## Calculated Poisson's ratio, shear modulus, Debye temperature and lattice parameter a for crystals of space group Cmmm that contain oxygen

Below are the Poisson's ratio, shear modulus, Debye temperature and lattice parameter a of 6 crystals of space group Cmmm that contain oxygen, all computed with r2SCAN+rVV10 using the unnamed code.

```
crystal,Poisson's ratio,shear modulus (GPa),elastic Debye temperature (K),a (Å)
ZrSi3O8,0.25,163.65,941,5.992
ZrGe3O8,0.28,126.22,705,6.308
WMo2O9,0.24,115.44,656,7.360
W2MoO9,0.24,119.17,616,7.371
SrCaZr2O6,0.25,98.16,615,8.022
CaZr2PbO6,0.27,90.47,521,8.076
```

Without exception, the order in lattice parameter a is the reverse of the order in Debye temperature. The Debye temperature ranges from 521 K for CaZr2PbO6 to 941 K for ZrSi3O8.